Defect formation energy, outward shift of the neighbours and maximum shift of a host atom for a set of gallium vacancies

What follows is a table of 14 gallium vacancies with their defect formation energy, outward shift of the neighbours and maximum shift of a host atom, each value calculated with SevenNet-0+D3(BJ) in SevenNet 0.13.0.

```
crystal      crystal structure                                                                                      defect  defect formation energy (eV)  mean outward shift of neighbours (Å)  max. shift of a host atom (Å)
Ga4Se3S                   Imm2                                                  Ga vacancy (site 1 of 4), cell of 31 atoms                         1.998                                −0.370                          1.263
GaInSeS                  P-3m1                                                                Ga vacancy, cell of 31 atoms                         1.636                                −0.524                          1.251
Ga8TeSe7                  P3m1                                                  Ga vacancy (site 7 of 8), cell of 47 atoms                         1.905                                −0.611                          1.193
Ga2TeSe                  P-6m2                                        Ga vacancy (next to 1 Ga and 3 Se), cell of 31 atoms                         1.820                                −0.522                          1.183
Mg3AlGaO6                  R3m                                                                Ga vacancy, cell of 43 atoms                         8.099                                 0.295                          1.005
Ga3In2P3S3                Pmm2                                          Ga vacancy (next to 3 P and 1 S), cell of 32 atoms                         2.742                                −0.439                          0.962
AlGa2In2As5                R3m                                                  Ga vacancy (site 2 of 2), cell of 29 atoms                         2.007                                −0.306                          0.559
GaIn2N3                   P3m1                                                  Ga vacancy (site 1 of 2), cell of 35 atoms                         6.674                                 0.410                          0.510
Ga2NiS4                      –                                                         Ga vacancy, sheet, cell of 27 atoms                         2.087                                −0.286                          0.439
AlGaPN                    P3m1  Ga vacancy (next to 1 N and 3 P), −1% biaxial strain in the (0001) plane, cell of 31 atoms                         0.026                                −0.196                          0.376
AlGaInAs3                 Imm2                                                                Ga vacancy, cell of 29 atoms                         2.064                                −0.295                          0.317
Al2GaInN4                P-42m                                                                Ga vacancy, cell of 31 atoms                         7.458                                 0.163                          0.200
GaInN2                  Pmc2_1                                                                Ga vacancy, cell of 31 atoms                         7.530                                 0.089                          0.156
AlGa2N3                   Imm2                                                                Ga vacancy, cell of 29 atoms                         8.038                                 0.087                          0.103
```

The outward shift of the neighbours follows the defect formation energy fairly well, in the sense that crystals whose defect formation energy is higher mostly have a larger outward shift of the neighbours too. Not every pair fits, though. The Ga vacancy in Ga3In2P3S3 has a defect formation energy of 2.742 eV and the Ga vacancy in AlGaPN one of 0.026 eV, so the Ga vacancy in Ga3In2P3S3 is the one with the higher defect formation energy, and still its outward shift of the neighbours of −0.439 Å is smaller than the −0.196 Å of the Ga vacancy in AlGaPN.

The defect energies are for neutral defects, with atoms exchanged with the pure elements.